Computed minimum optical phonon frequency and longitudinal speed of sound for a set of crystals of space group C2/m

The table below lists the minimum optical phonon frequency and longitudinal speed of sound of 12 crystals of space group C2/m, all calculated with MACE-MPA-0 in MACE.

| crystal | min. optical phonon at Γ (cm⁻¹) | longitudinal speed of sound (km/s) |
|---|---|---|
| ZnSnO2 | -198 | 3.9 |
| KHf2TiO6 | -57 | 4.8 |
| Ge3Sn2Te5 | -54 | 3.5 |
| Cd2Ag3BiO6 | 33 | 4.0 |
| CuAu3Sn4 | 33 | 3.0 |
| LaYRu4Sb4 | 47 | 4.2 |
| LaYRu4As4 | 51 | 4.9 |
| LaYRu4P4 | 76 | 5.5 |
| ZrNbCo4Si4 | 107 | 7.4 |
| Fe3Ni8Ru | 116 | 6.2 |
| Ir6Ru | 121 | 6.0 |
| Nb3Mo4 | 124 | 6.3 |

As a rule, though not without exceptions, the longitudinal speed of sound is higher where the minimum optical phonon frequency is higher. The rule does not hold for every pair. CuAu3Sn4 has a higher minimum optical phonon frequency than KHf2TiO6 (33 cm⁻¹ against -57 cm⁻¹), yet a lower longitudinal speed of sound (3.0 km/s against 4.8 km/s). Replacing one element, step by step, by the one below it in the same group lowers the minimum optical phonon frequency throughout: LaYRu4P4 76 cm⁻¹, LaYRu4As4 51 cm⁻¹, LaYRu4Sb4 47 cm⁻¹. A mean minimum optical phonon frequency of -74 cm⁻¹ for the 3 crystals that contain oxygen stands against 69 cm⁻¹ for all the others. The highest minimum optical phonon frequency in the table belongs to Nb3Mo4, at 124 cm⁻¹, and the lowest minimum optical phonon frequency to ZnSnO2, at -198 cm⁻¹. Where the table lists a frequency below zero, the frequency is in fact imaginary. The structure in this form is therefore not stable.